This table reports calculated maximum atomic spin moment and gap between filled and empty levels for 15 point defects in crystals that contain oxygen. The calculations used PBEsol+U in SIESTA. Geometries were taken from a prior relaxation with PBE.

| crystal | crystal structure | defect | max. spin moment of an atom (μB) | gap between filled and empty levels (eV) |
|---|---|---|---|---|
| Mg2Zn2CdO5 | R3m | 16.7% Mn | 4.606 | 0.000 |
| ZnFe2O4 | I4_1/amd | Co-doped, cell of 28 atoms | 4.214 | 0.980 |
| HfZnFe2O6 | R3 | Zn vacancy, cell of 39 atoms | 4.127 | 0.592 |
| Mn3Cd2O8 | P6_3mc | F-doped, cell of 26 atoms | 3.853 | 0.437 |
| MnNiO3 | R-3 | 12.5% Mg | 3.180 | 0.000 |
| VCrO4 | Cmcm | 25% Mo | 3.034 | 0.000 |
| ZnGeO3 | R-3 | 12.5% Cr | 2.407 | 0.000 |
| VS2O8 | R3 | O vacancy (site 3 of 8), cell of 32 atoms | 1.123 | 1.370 |
| MgTa2O6 | P4_2/mnm | Mo-doped, cell of 36 atoms | 0.778 | 0.070 |
| Mg2Zn3O5 | R-3m | Cu-doped, cell of 40 atoms | 0.666 | 1.531 |
| MgSiO3 | C2/m | Cu-doped, cell of 30 atoms | 0.638 | 1.887 |
| LiCuPO4 | P-1 | F-doped, cell of 28 atoms | 0.619 | 0.000 |
| SrWO4 | I4_1/amd | 25% V | 0.258 | 0.103 |
| CuScO2 | R-3m | Cu vacancy, cell of 27 atoms | 0.150 | 0.000 |
| TiZn2O4 | P4_122 | Zn-on-Ti antisite, cell of 28 atoms | 0.000 | 0.000 |

Within the present data, the gap between filled and empty levels gives no clear indication of the maximum atomic spin moment.